### Calculated formation energy, effective hole mass and volume per atom of crystals that contain tellurium

For 17 crystals that contain tellurium I calculated the formation energy, effective hole mass and volume per atom with rev-vdW-DF2, using VASP 6.6.1, and the following table sets out the results. The mean atomic mass is taken from the formula, so it is not a calculated result like the rest of the table.

```
crystal        structure  formation energy (eV/atom)  hole mass (mₑ)  volume per atom (Å³)  mean atomic mass (u)
Ge2Bi3SbTe8           Pm                       −0.17           0.084                 32.21                   137
ScGeSb3Te7          P3m1                       −0.35           0.128                 31.11                   115
Sc4PbTe7           P-3m1                       −1.04           0.434                 30.44                   107
CdPTe3               R-3                       −0.05           0.366                 30.07                   105
Bi2Sb2Te3SeS2         Cm                       −0.24           0.301                 30.00                   119
BiSb5Te3Se4S2         P1                       −0.22           0.219                 28.65                   105
Al2TeSe           P6_3mc                       −0.53           0.335                 28.23                    65
Al2TeSe              R3m                       −0.53           0.326                 28.19                    65
GeSnTeSe          P2_1/m                       −0.22           0.346                 28.14                    99
ScSb3Te2Se4           Cm                       −0.58           0.652                 28.12                    98
Sc2TeSe2            R-3m                       −1.51           0.256                 26.16                    75
WTeSe             P6_3mc                       −0.28           1.023                 22.87                   130
W2TeSe3             P3m1                       −0.40           1.054                 21.74                   122
Mo4TeSe7              Cm                       −0.62           1.112                 21.13                    89
Mo4TeSe4S3          P3m1                       −0.74           1.132                 20.01                    77
W3MoTeSe3S4           Pm                       −0.70           0.942                 19.82                    95
SiAs2TeO8             Pm                       −1.48           0.757                 14.77                    36
```

I find the largest effective hole mass for Mo4TeSe4S3, at 1.132 mₑ, and the smallest for Ge2Bi3SbTe8, at 0.084 mₑ. If I compare two crystals from the table, the one with the larger volume per atom more often than not has the smaller effective hole mass.

Compare Sc4PbTe7 and Sc2TeSe2. The volume per atom is 30.44 Å³ for Sc4PbTe7 and 26.16 Å³ for Sc2TeSe2, the effective hole mass 0.434 mₑ and 0.256 mₑ. Here the crystal with the larger volume per atom has the larger effective hole mass, contrary to the trend. Another exception I want to point out is CdPTe3 against Al2TeSe (R3m): CdPTe3 has the larger volume per atom (30.07 Å³ versus 28.19 Å³), but its effective hole mass of 0.366 mₑ is larger than the 0.326 mₑ of Al2TeSe (R3m). A near match in volume per atom, 28.65 Å³ for BiSb5Te3Se4S2 and 28.12 Å³ for ScSb3Te2Se4, does not carry over to the effective hole mass, which is 0.219 mₑ and 0.652 mₑ. I should add that calculations of this kind cannot show whether every crystal here can be made. Some exist only on paper.